The table below lists the Poisson's ratio, density and bulk modulus I have calculated so far for 11 crystals of two elements, using PET-OMAD-S in UPET 0.3.1. Unlike the other columns, the mean atomic mass needs no calculation beyond the formula.

```
crystal  structure  mean atomic mass (u)  Poisson's ratio  density (g/cm³)  bulk modulus (GPa)
CaSi2    CdI2 type                 32.08            0.298            2.577                57.5
CaBr2         Pnnm                 66.63            0.288            3.464                20.3
CaCd     CsCl type                 76.24            0.269            4.738                36.2
TiN      rock salt                 30.94            0.254            5.536               282.8
ScSb     rock salt                 83.36            0.273            5.668                68.0
AlNi          C2/m                 42.84            0.300            5.950               152.9
MoP      NiAs type                 63.46            0.255            7.485               214.2
PdSn2     fluorite                114.61            0.422            8.536                87.3
LuHg     CsCl type                187.78            0.332           13.472                75.4
Ta2Ag         Fmmm                156.59            0.382           15.111               165.7
OsRe7        P-6m2                186.71            0.318           21.442               337.3
```

As far as I can see, the mean atomic mass tends to follow the Poisson's ratio: where the Poisson's ratio is higher, the mean atomic mass is usually higher too. The trend fails for CaSi2 and CaCd. CaSi2 leads in Poisson's ratio, 0.298 to 0.269, and yet its mean atomic mass of 32.08 u is lower than the 76.24 u of CaCd. Among these results, TiN has the lowest Poisson's ratio (0.254) and PdSn2 the highest Poisson's ratio (0.422).